The table below gives the substitution energy and gap between filled and empty levels of 6 bismuth-doped crystals that contain antimony, calculated with r2SCAN in GPAW 26.7.0.

| crystal | crystal structure | defect | substitution energy (eV) | gap between filled and empty levels (eV) |
|---|---|---|---|---|
| Al4SbAs3 | Pmm2 | Bi-doped, cell of 32 atoms | 0.67 | 1.049 |
| RbGaSbH | P3m1 | Bi-doped, cell of 36 atoms | 0.33 | 0.945 |
| B5Sb2AsP2 | R3m | Bi-doped, cell of 30 atoms | 1.30 | 0.462 |
| GeSnSb4Te8 | – | Bi-doped, sheet, cell of 28 atoms | 1.15 | 0.000 |
| Sb4Te5Se | P-1 | Bi-doped, cell of 30 atoms | -0.36 | 0.385 |
| Hf4CoIr3Sb4 | P-43m | Bi-doped, cell of 24 atoms | 1.05 | 1.298 |

No clear pattern links the gap between filled and empty levels to the substitution energy in these data. At 1.298 eV, the gap between filled and empty levels of Bi-doped Hf4CoIr3Sb4 is the largest in the table. The gap between filled and empty levels of Bi-doped GeSnSb4Te8, at 0.000 eV, is the smallest. The defects considered carry no charge, and their energies assume that atoms are exchanged with the pure elements.